The following values of c-axis phonon-limited resistivity at 300 K and shear modulus were calculated for 13 crystals of space group P-6m2 with PBEsol, using the unnamed plane-wave code.

| crystal | c-axis phonon-limited resistivity at 300 K (μΩ cm) | shear modulus (GPa) |
|---|---|---|
| GaAg2Au | 6.52 | 32.71 |
| In2Ni3Ag | 8.70 | 47.69 |
| Cu6RhIr | 26.30 | 38.98 |
| ZrNi6Si4 | 30.15 | 87.06 |
| NbAlWC | 47.39 | 130.48 |
| TiTa2CN2 | 53.83 | 183.10 |
| In2Ni3Pd | 64.36 | 44.69 |
| TaW2C3 | 73.35 | 237.70 |
| Nb2SiC | 79.33 | 78.04 |
| Mo2AlC | 88.20 | 128.77 |
| TaWCN | 108.33 | 246.88 |
| HfNb2WN4 | 142.41 | 182.41 |
| ZrNb2MoN4 | 235.68 | 168.88 |

The shear modulus is mostly higher where the c-axis phonon-limited resistivity at 300 K is higher, though not in every case. The tendency does not hold for Mo2AlC and TiTa2CN2. The c-axis phonon-limited resistivity at 300 K of Mo2AlC is higher, 88.20 μΩ cm against 53.83 μΩ cm, but its shear modulus, 128.77 GPa, is lower than that of TiTa2CN2, 183.10 GPa. Of the crystals listed, ZrNb2MoN4 has the highest c-axis phonon-limited resistivity at 300 K (235.68 μΩ cm) and GaAg2Au the lowest c-axis phonon-limited resistivity at 300 K (6.52 μΩ cm). For the 4 crystals that contain nitrogen, the mean c-axis phonon-limited resistivity at 300 K is 135.06 μΩ cm. For the remaining crystals it is 47.14 μΩ cm.